Listed below are maximum atomic spin moment and gap between filled and empty levels for 14 point defects in crystals that contain magnesium. None of the values is measured, since all come from HSE06 calculations in the unnamed code.

```
crystal     crystal structure                                       defect  max. spin moment of an atom (μB)  gap between filled and empty levels (eV)
MgSe              zinc blende  middle pair of Mn dopants, cell of 54 atoms                             4.563                                     3.312
MgMnCr4Se8              F-43m                   Ti-doped, cell of 28 atoms                             4.513                                     1.259
Mg2VO3                   Immm                    S-doped, cell of 36 atoms                             2.359                                     3.171
MgO                 rock salt                   Pt-doped, cell of 54 atoms                             1.322                                     3.049
MgO2                     Pa-3                   Te-doped, cell of 48 atoms                             0.659                                     1.456
Mg2V2O7                  C2/m                    P-doped, cell of 33 atoms                             0.404                                     1.580
MgSnAsP            I2_12_12_1                   Ge-doped, cell of 32 atoms                             0.347                                     0.604
MgPSe3                      –            Bi-doped, sheet, cell of 40 atoms                             0.273                                     1.254
MgGeN2                 Pna2_1                   Bi-doped, cell of 32 atoms                             0.245                                     0.957
La2MgGeO6                 R-3                   Sb-doped, cell of 70 atoms                             0.229                                     1.302
MgCN2                P6_3/mmc                                      12.5% B                             0.199                                     0.000
Mg3BN3               P6_3/mmc                   Ge-doped, cell of 56 atoms                             0.186                                     1.158
MgGeP2                  I-42d                                       10% Ag                             0.136                                     0.233
MgSiN2                 Pna2_1                                     12.5% Se                             0.078                                     1.097
```

At 4.563 μB, the maximum atomic spin moment of MgSe (middle pair of Mn dopants) is the largest in the set. At 0.078 μB, that of MgSiN2 with 12.5% Se is the smallest. Crystals with a larger maximum atomic spin moment tend to have a larger gap between filled and empty levels.

One exception concerns Ti-doped MgMnCr4Se8 and P-doped Mg2V2O7. Of the two, Ti-doped MgMnCr4Se8 has the larger maximum atomic spin moment, at 4.513 μB compared with 0.404 μB. Its gap between filled and empty levels of 1.259 eV is nevertheless smaller than the 1.580 eV found for P-doped Mg2V2O7. The mean maximum atomic spin moment is 3.116 μB over the 3 crystals that contain selenium. Over all other crystals it is 0.560 μB. A similar maximum atomic spin moment does not imply a similar gap between filled and empty levels. MgSe (middle pair of Mn dopants) and Ti-doped MgMnCr4Se8 have maximum atomic spin moments of 4.563 μB and 4.513 μB but gaps between filled and empty levels of 3.312 eV and 1.259 eV.